**Computed bulk modulus, lattice parameter a, band gap and density of crystals of space group P3m1 that contain sulfur**

The table that follows gives calculated values of bulk modulus, lattice parameter a, band gap and density for 6 crystals of space group P3m1 that contain sulfur. All calculations were run in SIESTA with WC.

| crystal | bulk modulus (GPa) | a (Å) | band gap (eV) | density (g/cm³) |
|---|---|---|---|---|
| CuAsS2 | 91 | 3.70 | 0.541 | 4.64 |
| Zn3CdS4 | 83 | 3.85 | 1.683 | 4.44 |
| Zn3CdSeS3 | 68 | 3.91 | 0.808 | 4.65 |
| MgZnS2 | 64 | 3.93 | 2.493 | 2.98 |
| CdHgSeS | 59 | 4.27 | 0.000 | 6.44 |
| Hg2SeS | 55 | 4.28 | 0.000 | 7.72 |

The lattice parameter a ranges from 3.70 Å for CuAsS2 to 4.28 Å for Hg2SeS. Sorted by lattice parameter a, the crystals fall in exactly the reverse order of that obtained by sorting them by bulk modulus. Taken together, the 3 crystals that contain selenium reach a mean lattice parameter a of 4.15 Å. For the remaining crystals the mean is 3.83 Å. Measured band gaps are usually larger than those obtained with WC.